# Table of carbon-doped crystals that contain nitrogen with change in volume per atom and distance to the site's neighbours

Below are 17 carbon-doped crystals that contain nitrogen. The columns give their change in volume per atom and distance to the site's neighbours. These values come from MACE-MPA-0+D3(BJ) calculations in MACE 0.3.16.

| crystal | crystal structure | defect | change in volume (%) | mean distance to neighbours (Å) |
|---|---|---|---|---|
| GaIn3N4 | P3m1 | C-doped, cell of 32 atoms | 0.328 | 2.14 |
| LiGe2N3 | Cmc2_1 | C-doped, cell of 36 atoms | 0.856 | 1.86 |
| Y3AlN4 | R-3m | C-doped, cell of 32 atoms | 0.884 | 2.42 |
| Al3B5N8 | Cm | C-doped, cell of 32 atoms | 0.960 | 1.57 |
| Si5GeN8 | Pm | C-doped, cell of 42 atoms | 0.651 | 1.78 |
| AlGa5As2N4 | P3m1 | C-doped, cell of 36 atoms | -0.459 | 1.98 |
| ScAlN2 | C2/m | C-doped, cell of 32 atoms | 0.732 | 2.15 |
| Si2GeN4 | Cc | C-doped, cell of 28 atoms | 1.147 | 1.82 |
| Sc2GaInN4 | Pmm2 | C-doped, cell of 32 atoms | 0.743 | 2.25 |
| GaIn2N3 | P3m1 | C-doped, cell of 36 atoms | 0.654 | 2.08 |
| AlGa5N6 | P3m1 | C-doped, cell of 36 atoms | 0.375 | 1.94 |
| Si3N4 | P6_3/m | C-doped, cell of 42 atoms | 0.745 | 1.77 |
| Si2N2O | Cmc2_1 | C-doped, cell of 30 atoms | 0.647 | 1.77 |
| Sc4InN5 | C2/m | C-doped, cell of 30 atoms | 1.014 | 2.27 |
| Sc5InN6 | P2/m | C-doped, cell of 24 atoms | 1.311 | 2.27 |
| YGa4InN6 | P3m1 | C-doped, cell of 36 atoms | 0.555 | 2.05 |
| Al2GaIn3N6 | P3m1 | C-doped, cell of 36 atoms | 0.239 | 2.06 |

C-doped Y3AlN4 has the largest distance to the site's neighbours in the table, at 2.42 Å. C-doped Al3B5N8 has the smallest, at 1.57 Å. There is no clear trend of the distance to the site's neighbours with the change in volume per atom in this table. C-doped Sc2GaInN4 has a change in volume per atom of 0.743 %, and C-doped Si3N4 one of 0.745 %. These are nearly equal. The distance to the site's neighbours is 2.25 Å for C-doped Sc2GaInN4 but 1.77 Å for C-doped Si3N4. 4 crystals contain silicon. Their mean distance to the site's neighbours is 1.79 Å. The mean for the others is 2.08 Å.